**Crystals of space group P4mm that contain platinum: density and lattice parameter a**

This page collects the calculated density and lattice parameter a of 10 crystals of space group P4mm that contain platinum, obtained with r2SCAN in GPAW.

| crystal | density (g/cm³) | a (Å) |
|---|---|---|
| HfTaZnPt | 15.0 | 3.4214 |
| LuTaZnPt | 14.1 | 3.3208 |
| TiTaZnPt | 12.8 | 3.3600 |
| ZrTaZnPt | 12.7 | 3.4458 |
| ScTaZnPt | 11.8 | 3.2712 |
| MnFeNiPt | 11.4 | 2.7707 |
| TiNb2Cu6Pt | 9.8 | 2.7693 |
| NiPtSi2 | 9.8 | 3.2927 |
| Al7NiPt2Ru4 | 9.2 | 3.0270 |
| Al2CuPt | 9.0 | 2.8092 |

A larger lattice parameter a tends to go with a higher density. Not all crystals follow this. ZrTaZnPt has a larger lattice parameter a than LuTaZnPt (3.4458 Å against 3.3208 Å) but a lower density (12.7 g/cm³ against 14.1 g/cm³).